**Crystals that contain phosphorus: shear modulus, minimum optical phonon frequency, density and formation energy**

The table lists the shear modulus, minimum optical phonon frequency, density and formation energy of 6 crystals that contain phosphorus, all calculated with MACE-MPA-0 in MACE.

```
crystal  structure  shear modulus (GPa)  min. optical phonon at Γ (cm⁻¹)  density (g/cm³)  formation energy (eV/atom)
In2AsP       I-42d                   25                            63.76              5.0                       -0.25
MgGa2P2       R-3m                   35                            72.07              3.8                       -0.39
Al3P2N        C222                   43                           117.93              2.6                       -0.76
OsAsP       Pmn2_1                  132                           119.52             10.3                       -0.38
Nb2AsP          Cc                  102                           119.84              7.4                       -0.81
Cr2AsP      Pmn2_1                   95                           123.86              6.5                       -0.35
```

As the minimum optical phonon frequency grows, the shear modulus tends to grow with it, though not in every case. Compare Cr2AsP and OsAsP: the minimum optical phonon frequency is 123.86 cm⁻¹ for Cr2AsP and 119.52 cm⁻¹ for OsAsP, while the shear modulus is 95 GPa and 132 GPa. Against the tendency, the shear modulus of Cr2AsP is lower. OsAsP reaches the highest shear modulus in the table (132 GPa), while In2AsP has the lowest (25 GPa). Al3P2N and OsAsP nearly match in minimum optical phonon frequency (117.93 cm⁻¹ and 119.52 cm⁻¹). In shear modulus they are clearly apart, with 43 GPa for Al3P2N and 132 GPa for OsAsP.